## Crystals of space group R-3m: calculated elastic constant C44, elastic constant C13 and elastic constant C11

Below are elastic constant C44, elastic constant C13 and elastic constant C11 of 13 crystals of space group R-3m. They come from PBEsol calculations run in the unnamed code.

```
crystal    C44 (GPa)  C13 (GPa)  C11 (GPa)
SrNiCl6           20         21         17
SrNiF6            29         40         76
Ca3La3Pb2         22         13         76
AlAg              32         69        132
KSbO2             35         49        143
KBiO2             34         43        145
KAsO2             47         57        172
Ti3Co4Ag          41        141        293
TaNb3P4          147        156        300
LiTiO2            60         51        331
Pd5Pt3            56        175        348
ScTiN2           200        135        505
ZrW3C4           251        258        578
```

The elastic constant C11 and the elastic constant C44 tend to rise together. One exception involves Pd5Pt3 and TaNb3P4. Of the two, Pd5Pt3 has the higher elastic constant C11, 348 GPa to 300 GPa. Its elastic constant C44, at 56 GPa, is lower than the 147 GPa of TaNb3P4. The mean elastic constant C11 is 376 GPa among the 3 crystals that contain titanium. It is 199 GPa among the others.